### Calculated band gap and net spin moment per atom for crystals that contain manganese

What follows is a table of 11 crystals that contain manganese. The band gap and net spin moment per atom in it were calculated at the PBE+U level with SIESTA.

```
crystal            band gap (eV)  net moment per atom (μB)
MnSO4 (Cmcm)               3.613                      0.83
MnNiO3 (R-3)               1.717                      0.20
K2MnF4 (I4/mmm)            3.925                      0.00
MnCoO3 (R-3)               0.000                      0.00
MnF2 (rutile)              3.693                      0.00
MnHO2 (P2_1/c)             1.599                      0.00
MnNiF4 (Cmmm)              3.309                      0.50
NaMnO2 (P-1)               1.884                      0.00
V2Mn2O7 (C2/m)             1.677                      0.91
VMn2PO7 (Cm)               2.006                      0.91
LiMnF4 (I4_1/amd)          2.233                      0.67
```

For these crystals, knowing the band gap doesn't tell you much about the net spin moment per atom. The band gap ranges from 0.000 eV for MnCoO3 up to 3.925 eV for K2MnF4.